The table lists ionisation energy and band gap for 10 films that contain nitrogen, calculated with LAK in VASP. All structures were relaxed with r2SCAN before these calculations.

| crystal | crystal structure | film | ionisation energy (eV) | band gap (eV) |
|---|---|---|---|---|
| BaCSNCl(010) | P2_1/m | 4.6 Å | 6.8 | 4.64 |
| Al2PN(11-20) | R3m | 3.5 Å | 6.2 | 3.23 |
| B3P2N(100) | Imm2 | 7.5 Å | 5.9 | 1.43 |
| Al2GaInN4(010) | Cm | 8.1 Å | 5.7 | 1.95 |
| InAlN2(100) | Pna2_1 | 8.6 Å | 5.4 | 1.40 |
| AlN(110) | zinc blende | 4.7 Å | 5.3 | 2.05 |
| ScAl5N6(010) | C2/m | 13.2 Å | 4.8 | 1.38 |
| Sc3InN4(100) | I4/mmm | 4.5 Å | 4.1 | 1.66 |
| Sc2AlN3(001) | C2/m | 17.7 Å | 3.8 | 1.23 |
| YN(001) | rock salt | 7.3 Å | 3.4 | 0.95 |

A higher ionisation energy generally goes with a larger band gap, though not in every case. Compare B3P2N(100) and AlN(110): ionisation energy is 5.9 eV and 5.3 eV, band gap is 1.43 eV and 2.05 eV. So B3P2N(100) has the higher ionisation energy but the smaller band gap.